**Calculated volume per atom and elastic constant C13 of crystals of space group P-3m1**

UPET calculations at the PET-MAD-S 1.6 level were carried out for 12 crystals of space group P-3m1, and the resulting volume per atom and elastic constant C13 are tabulated below.

```
crystal     volume per atom (Å³)  C13 (GPa)
Ca2AsF                      23.8       3.46
BaCaGa4P4                   22.3      28.90
Lu2ScCd9                    22.2      36.93
CuAuGe2                     17.3      66.93
Cd2NF                       14.5      52.16
NbAl2Ru3                    14.1     141.93
AlCu2Ag                     13.9      63.60
V3WP4                       13.5     143.61
Al2GaF9                     12.2      97.26
HfMo3N4                     10.5     214.51
Ti3Mo3C2N4                  10.2     188.29
SiC5                         7.2      94.17
```

Of all entries, the volume per atom is largest for Ca2AsF (23.8 Å³) and smallest for SiC5 (7.2 Å³). The elastic constant C13 is mostly lower where the volume per atom is larger.

An exception is formed by V3WP4 and SiC5: the volume per atom of V3WP4 (13.5 Å³) is larger than that of SiC5 (7.2 Å³), yet its elastic constant C13 (143.61 GPa) is higher than that of SiC5 (94.17 GPa). The 3 crystals that contain nitrogen have a mean volume per atom of 11.7 Å³, the others one of 16.3 Å³.